### A look at crystals that contain europium through their net spin moment per atom and volume per atom

For 11 crystals that contain europium, we calculated the net spin moment per atom and volume per atom with PBE+U, using VASP. The results are collected in the table that follows. One column is different in kind: the mean atomic mass is simply worked out from the formula of each crystal.

```json
[
  {"crystal": "Eu2CoSi2O7", "structure": "P-42_1m", "mean atomic mass (u)": 44.25, "net moment per atom (μB)": 0.92, "volume per atom (Å³)": 14.3},
  {"crystal": "EuAs2P8", "structure": "Cmc2_1", "mean atomic mass (u)": 49.96, "net moment per atom (μB)": 0.64, "volume per atom (Å³)": 23.3},
  {"crystal": "RbEu2Ta3O10", "structure": "P4/mmm", "mean atomic mass (u)": 68.26, "net moment per atom (μB)": 0.88, "volume per atom (Å³)": 15.2},
  {"crystal": "Eu6Ni16Si7", "structure": "Fm-3m", "mean atomic mass (u)": 70.60, "net moment per atom (μB)": 1.53, "volume per atom (Å³)": 14.6},
  {"crystal": "EuGa8Cu4", "structure": "Fmmm", "mean atomic mass (u)": 74.15, "net moment per atom (μB)": 0.00, "volume per atom (Å³)": 16.4},
  {"crystal": "EuZn8Cd3", "structure": "I4_1/amd", "mean atomic mass (u)": 84.35, "net moment per atom (μB)": 0.00, "volume per atom (Å³)": 18.7},
  {"crystal": "Eu4Sc7Ru4", "structure": "Fm-3m", "mean atomic mass (u)": 88.45, "net moment per atom (μB)": 1.91, "volume per atom (Å³)": 22.6},
  {"crystal": "EuGa3Pd", "structure": "Cmcm", "mean atomic mass (u)": 93.51, "net moment per atom (μB)": 0.00, "volume per atom (Å³)": 20.5},
  {"crystal": "EuAl2Te4", "structure": "P4/nbm", "mean atomic mass (u)": 102.33, "net moment per atom (μB)": 1.00, "volume per atom (Å³)": 33.6},
  {"crystal": "K2EuIn7", "structure": "Cmcm", "mean atomic mass (u)": 103.39, "net moment per atom (μB)": 0.00, "volume per atom (Å³)": 31.2},
  {"crystal": "Eu2AlRu2", "structure": "Cmce", "mean atomic mass (u)": 106.61, "net moment per atom (μB)": 2.83, "volume per atom (Å³)": 22.9}
]
```

In this table, the mean atomic mass and the net spin moment per atom show no clear relation to each other.